### Lattice parameter a, formation energy and lattice parameter b for crystals of space group Immm

Below you will find 6 crystals of space group Immm. Their lattice parameter a, formation energy and lattice parameter b were computed with mBEEF in VASP. Unlike the other columns, the mean atomic mass is taken from the formula and not from the calculations.

```
crystal,a (Å),mean atomic mass (u),formation energy (eV/atom),b (Å)
TiMo3,3.1421,83.9,-0.1427,4.404
VNi2,2.4994,56.1,-0.2565,3.523
WMo3,3.1344,117.9,-0.0099,4.432
NbMo3,3.1640,95.2,-0.0918,4.474
VMo3,3.0940,84.7,-0.1154,4.369
Ni2Mo,2.5824,71.1,-0.0526,3.626
```

- Among these crystals, WMo3 has the highest formation energy (-0.0099 eV/atom) and VNi2 the lowest (-0.2565 eV/atom).
- If you compare pairs of crystals, the one with the higher mean atomic mass mostly also has the higher formation energy.
- An example that breaks the pattern: VMo3 (mean atomic mass 84.7 u, formation energy -0.1154 eV/atom) and Ni2Mo (mean atomic mass 71.1 u, formation energy -0.0526 eV/atom). Although the mean atomic mass of VMo3 is higher, its formation energy is lower.